# Table of density and mean nearest-neighbour distance for crystals of two elements

For 10 crystals of two elements, density and mean nearest-neighbour distance as calculated with PET-OMAD-S using UPET. The mean atomic mass is not a calculated result. It follows from the formula.

\begin{tabular}{lrrr}
\hline
crystal & density (g/cm³) & mean nearest-neighbour distance (Å) & mean atomic mass (u) \\
\hline
Al3Cu (Cmmm) & 4.09 & 2.7222 & 36 \\
AlGa (C2/m) & 4.81 & 2.8232 & 48 \\
Ge7C (P-43m) & 5.50 & 2.2141 & 65 \\
BaF2 (Pnma) & 5.52 & 2.6152 & 58 \\
SnC (NiAs type) & 7.81 & 2.4066 & 65 \\
Cu2As (P4/nmm) & 8.14 & 2.4491 & 67 \\
Cu3Sn (P-6m2) & 8.57 & 2.5491 & 77 \\
TaMo7 (C2/m) & 11.36 & 2.7111 & 107 \\
Cu2Pt (antifluorite) & 11.45 & 2.4758 & 107 \\
PtRu3 (Pmm2) & 15.09 & 2.6536 & 125 \\
\hline
\end{tabular}

Of all entries, PtRu3 has the highest density and Al3Cu the lowest density, with 15.09 g/cm³ and 4.09 g/cm³. Mostly, a crystal with a higher density also has a higher mean atomic mass. BaF2 and Ge7C go against this. BaF2 has the higher density (5.52 g/cm³ against 5.50 g/cm³) but a lower mean atomic mass (58 u against 65 u).